For 10 point defects in crystals that contain sulfur, the table reports the distance to the site's neighbours and maximum gap near the Fermi level. These are calculated values: the unnamed code was used with PBEsol throughout.

```
crystal    crystal structure                             defect  mean distance to neighbours (Å)  max. gap near the Fermi level (eV)
KCSN                    Pbcm          P-doped, cell of 32 atoms                            1.597                                 2.7
GaS                        –  Si-doped, sheet, cell of 36 atoms                            2.248                                 2.3
Li3BiS3                  R3c                             25% Pb                            2.626                                 2.2
Mg2AlAgS4              I-42m         Cu-doped, cell of 40 atoms                            2.290                                 2.1
Zn5Se2S3                 R3m         Br-doped, cell of 30 atoms                            2.652                                 1.2
CdS                 wurtzite         Br-doped, cell of 36 atoms                            2.843                                 1.0
Cu2AgPS4              Pmn2_1         Se-doped, cell of 32 atoms                            2.395                                 1.0
MgHgS2                    Cm         Cd-doped, cell of 32 atoms                            2.517                                 1.0
NbCu3S4                P-43m                             25% Cl                            2.750                                 0.7
Ag5PS4Cl2               Amm2         Br-doped, cell of 36 atoms                            2.677                                 0.5
```

Looking at the distance to the site's neighbours and the maximum gap near the Fermi level side by side, one tends to fall as the other rises. Compare Li3BiS3 with 25% Pb with Se-doped Cu2AgPS4. Although Li3BiS3 with 25% Pb has the larger distance to the site's neighbours (2.626 Å, against 2.395 Å for Se-doped Cu2AgPS4), its maximum gap near the Fermi level of 2.2 eV is larger than the 1.0 eV of Se-doped Cu2AgPS4.

The same kind of exception appears for Br-doped Zn5Se2S3 and Cd-doped MgHgS2. Although Br-doped Zn5Se2S3 has the larger distance to the site's neighbours, with 2.652 Å against 2.517 Å, the maximum gap near the Fermi level of Br-doped Zn5Se2S3 is larger, at 1.2 eV compared with 1.0 eV for Cd-doped MgHgS2. The largest distance to the site's neighbours in the table belongs to Br-doped CdS, at 2.843 Å. The smallest belongs to P-doped KCSN, at 1.597 Å. With a distance to the site's neighbours of 2.626 Å for Li3BiS3 with 25% Pb and 2.652 Å for Br-doped Zn5Se2S3, the two are close in this respect. Their maximum gap near the Fermi level, however, differs clearly, at 2.2 eV against 1.2 eV.